**Crystals that contain nitrogen: elastic constant C33, elastic constant C12, formation energy and mean nearest-neighbour distance**

The table lists the elastic constant C33, elastic constant C12, formation energy and mean nearest-neighbour distance of 15 crystals that contain nitrogen. All values were calculated with PET-OMat-S in UPET.

```
crystal     structure  C33 (GPa)  C12 (GPa)  formation energy (eV/atom)  mean nearest-neighbour distance (Å)
Al3Ga3SbN5       P3m1      80.72         90                      −0.675                                 2.00
RbAlCuN2        P-4m2      87.93         29                      −0.172                                 2.19
GaIn4As3N2        R3m     130.82         72                       0.131                                 2.39
Na2AgN         P4/mmm     146.39          4                       0.176                                 2.24
Ga7P5N2           R3m     196.95         54                      −0.268                                 2.21
HfTa2Nb2N5       R-3m     304.65        211                      −1.094                                 2.21
Mg2ZnN2        I4/mmm     334.84          0                      −0.517                                 1.98
Ti3Si3N8          P-6     353.03        157                      −1.169                                 1.80
Sc2Ga2InN5       R-3m     374.77        125                      −0.697                                 2.22
TiMoN            P3m1     384.36        107                      −0.898                                 2.09
NbMoN            P3m1     394.37        125                      −0.466                                 2.13
YAlN2           P-3m1     415.16        129                      −1.268                                 2.24
YSc2Al2N5        R-3m     426.47        123                      −1.514                                 2.19
YHfN2          P4/mmm     437.43        139                      −1.756                                 2.35
Zr5HfN6         P-6m2     471.56        139                      −1.769                                 2.29
```

Elastic constant C12 and formation energy tend to move in opposite directions. Where the elastic constant C12 is higher, the formation energy is usually lower. Compare GaIn4As3N2 with Mg2ZnN2. The elastic constant C12 is 72 GPa for GaIn4As3N2 and 0 GPa for Mg2ZnN2. The formation energy, however, is 0.131 eV/atom for GaIn4As3N2 and −0.517 eV/atom for Mg2ZnN2, so that of GaIn4As3N2 is higher. The elastic constant C12 of HfTa2Nb2N5 is the highest in this set, at 211 GPa. At the other end, Mg2ZnN2 has an elastic constant C12 of 0 GPa. Averaged over the 3 crystals that contain hafnium, the elastic constant C12 is 163 GPa. Averaged over the rest, it is 85 GPa.